**Computed mean nearest-neighbour distance and density of crystals of space group R32**

For 11 crystals of space group R32 I ran CHGNet 0.3.0 calculations in the chgnet package. The table gives the resulting mean nearest-neighbour distance and density. The mean atomic mass column comes straight from the formula.

| crystal | mean nearest-neighbour distance (Å) | mean atomic mass (u) | density (g/cm³) |
|---|---|---|---|
| BaAl2B2O7 | 1.575 | 27.08 | 2.92 |
| LaYAl2S6 | 2.489 | 47.41 | 3.89 |
| Ca6Ti2CoNiO12 | 2.089 | 29.36 | 3.97 |
| ScGaO3 | 2.017 | 32.54 | 4.91 |
| MgAl2SnO6 | 1.931 | 29.30 | 4.92 |
| VInO3 | 2.089 | 42.75 | 5.90 |
| GaInO3 | 2.053 | 46.51 | 6.65 |
| CdSnO3 | 2.137 | 55.82 | 6.88 |
| LaTi2BiO6 | 2.102 | 53.96 | 7.19 |
| Ni3Se2 | 2.357 | 66.80 | 7.29 |
| LaRu2SbO6 | 2.104 | 55.88 | 7.50 |

The mean nearest-neighbour distance and the mean atomic mass tend to rise together in this table. LaYAl2S6 and LaRu2SbO6 go against this. LaYAl2S6 has the larger mean nearest-neighbour distance (2.489 Å against 2.104 Å), yet its mean atomic mass is lower: 47.41 u against 55.88 u.

The mean nearest-neighbour distance ranges from 1.575 Å for BaAl2B2O7 to 2.489 Å for LaYAl2S6. The mean nearest-neighbour distance hardly differs between Ca6Ti2CoNiO12 (2.089 Å) and LaTi2BiO6 (2.102 Å). The mean atomic mass does: 29.36 u against 53.96 u. Some of these crystals exist only on paper. Whether all of them can be made is not something these calculations show.